# Estimated Vickers hardness and elastic constant C12 for a set of crystals of space group P-43m

The table lists estimated Vickers hardness and elastic constant C12 for 14 crystals of space group P-43m. All values were calculated with PET-MAD-S 1.6 in UPET.

```
crystal   estimated Vickers hardness (GPa)  C12 (GPa)
SiSn7                                  3.0       33.4
In4SbAs3                               3.4       42.1
Ga4Sb3As                               4.8       38.0
Ga4Sb3P                                4.9       39.7
SiGe7                                  6.0       45.8
InB3Sb4                                6.8       55.2
Al4P3N                                 9.4       75.9
InB3As4                                9.9       67.5
Si7C                                  10.1       73.5
InB3P4                                11.5       90.7
InB3N4                                19.8      198.8
Si3SnC4                               23.7      120.3
B4PN3                                 39.1      124.9
SiC7                                  54.0      156.8
```

Sorting by the elastic constant C12 roughly sorts the crystals by the estimated Vickers hardness as well, in the same direction. InB3N4 and B4PN3 go against the tendency. The elastic constant C12 is higher for InB3N4, at 198.8 GPa against 124.9 GPa. Its estimated Vickers hardness is still lower, at 19.8 GPa against 39.1 GPa. For the 3 crystals that contain carbon, the mean estimated Vickers hardness is 29.3 GPa. For the rest it is 10.8 GPa. The highest estimated Vickers hardness belongs to SiC7. The lowest belongs to SiSn7.